Mean nearest-neighbour distance and minimum direct gap of films that contain tellurium

The table lists the mean nearest-neighbour distance and minimum direct gap of 15 films that contain tellurium, calculated with PBE in GPAW 26.7.0.

| crystal | crystal structure | film | mean nearest-neighbour distance (Å) | minimum direct gap (eV) |
|---|---|---|---|---|
| Ba2Te3(110) | I4_1md | 4.7 Å | 3.108 | 1.3 |
| NaAuTe(11-20) | P6_3/mmc | 9.4 Å | 2.781 | 2.0 |
| Zn3Te2S(100) | I-4m2 | 4.2 Å | 2.437 | 1.8 |
| ZnHgTeSe(11-20) | R3m | 4.4 Å | 2.533 | 1.8 |
| ZnTe(11-20) | wurtzite | 8.7 Å | 2.614 | 2.0 |
| MgZnTe2(100) | Pmn2_1 | 6.7 Å | 2.661 | 2.4 |
| SrMgTeSe(11-20) | R3m | 6.5 Å | 2.748 | 1.8 |
| NaBiTe2(11-20) | R-3m | 6.8 Å | 3.126 | 0.5 |
| TeO3(100) | Pnma | 7.9 Å | 1.886 | 0.8 |
| CuBiTeSe(010) | Pmc2_1 | 4.4 Å | 2.500 | 0.8 |
| SrTe(110) | rock salt | 7.1 Å | 3.304 | 1.0 |
| Li4Cu2Te3(111) | – | 11 Å, Cu at the surface | 2.741 | 0.9 |
| HgTe(10-10) | P3_221 | 10.9 Å | 2.753 | 0.9 |
| MgTe(10-10) | wurtzite | 4.0 Å | 2.739 | 2.9 |
| GeTe(11-20) | – | 13 Å, Ge at the surface | 2.807 | 0.7 |

The largest mean nearest-neighbour distance belongs to SrTe(110) (3.304 Å), the smallest to TeO3(100) (1.886 Å). Here minimum direct gap and mean nearest-neighbour distance vary without a clear connection.